**Crystals that contain silicon: mean nearest-neighbour distance and electron mean free path at 300 K**

Given below: mean nearest-neighbour distance and electron mean free path at 300 K of 9 crystals that contain silicon. All values were calculated with r2SCAN, using the unnamed plane-wave code.

| crystal | mean nearest-neighbour distance (Å) | electron mean free path at 300 K (nm) |
|---|---|---|
| HfTiWSi6 (P2) | 2.55 | 14.7 |
| W2SiGe (P-6m2) | 2.52 | 14.4 |
| NbMo2Si6 (C222) | 2.54 | 7.2 |
| HfNiSi4 (R-3m) | 2.37 | 6.9 |
| ZrRu2Si2 (I4/mmm) | 2.49 | 6.6 |
| HfMoSi (Ima2) | 2.61 | 6.3 |
| HfTa3Si2 (Fmm2) | 2.62 | 4.5 |
| LaZnSi (P6_3/mmc) | 2.71 | 3.5 |
| La2SiGe (Amm2) | 2.89 | 3.2 |

Mean nearest-neighbour distance and electron mean free path at 300 K mostly run opposite: a larger mean nearest-neighbour distance usually means a shorter electron mean free path at 300 K. Counterexample: HfTiWSi6 and HfNiSi4. Mean nearest-neighbour distance: 2.55 Å and 2.37 Å. Electron mean free path at 300 K: 14.7 nm and 6.9 nm. So HfTiWSi6 has the larger mean nearest-neighbour distance and yet the longer electron mean free path at 300 K. Range of the mean nearest-neighbour distance: from 2.37 Å for HfNiSi4 to 2.89 Å for La2SiGe.